The following table gives calculated defect formation energy and maximum shift of a host atom for 17 point defects in crystals that contain sulfur. The calculations used MACE-MPA-0+D3(BJ) and were carried out in MACE 0.3.16.

| crystal | crystal structure | defect | defect formation energy (eV) | max. shift of a host atom (Å) |
|---|---|---|---|---|
| ZrSnSeS3 | P3m1 | O interstitial, cell of 25 atoms | −2.272 | 2.123 |
| GeS2 | P4_2/nmc | O interstitial, cell of 25 atoms | −0.639 | 0.560 |
| Al3Ga5Se4S4 | P3m1 | Al-on-Ga antisite (site 2 of 5), cell of 48 atoms | −0.199 | 0.040 |
| ZnCd5Se5S | Pm | Zn-on-Cd antisite (site 5 of 5), cell of 24 atoms | −0.186 | 0.172 |
| Ga3InSe2S2 | P3m1 | Se-on-S antisite (next to 3 In), cell of 32 atoms | 0.247 | 0.020 |
| Al4Se3S | P3m1 | Se-on-S antisite, cell of 32 atoms | 0.318 | 0.053 |
| TiSnSeS3 | P3m1 | Se vacancy, cell of 23 atoms | 1.336 | 0.571 |
| Bi4Te3S3 | C2/m | Bi vacancy (site 1 of 2), cell of 29 atoms | 1.969 | 0.201 |
| PtSnSe2S2 | P3m1 | Se-on-Sn antisite, cell of 24 atoms | 2.295 | 0.042 |
| Ga3InSe3S | P3m1 | Ga vacancy (next to 1 Ga and 3 Se), cell of 31 atoms | 2.458 | 1.269 |
| Zn3Cd2S5 | R3m | Cd interstitial, cell of 31 atoms | 2.552 | 0.295 |
| Mo2Se3S | P3m1 | S vacancy, cell of 23 atoms | 3.332 | 0.034 |
| Zn2SeS | P-4m2 | S vacancy, cell of 31 atoms | 3.986 | 0.657 |
| Mo4Se7S | Cm | Mo vacancy (site 3 of 4), cell of 23 atoms | 4.071 | 0.154 |
| Mo4TeSe4S3 | P3m1 | Mo vacancy (site 2 of 4), cell of 47 atoms | 4.416 | 0.163 |
| WSeS | P-6m2 | W vacancy (next to 6 S), cell of 23 atoms | 4.437 | 0.101 |
| HfSeS | P3m1 | Hf vacancy (next to 6 Se), cell of 35 atoms | 7.112 | 0.234 |

Knowing the maximum shift of a host atom of a crystal in this set does not tell you much about its defect formation energy. The defect formation energy spans a range from −2.272 eV for the O interstitial in ZrSnSeS3 up to 7.112 eV for the Hf vacancy in HfSeS. The pure elements serve as the source and sink for exchanged atoms, and all defects are neutral.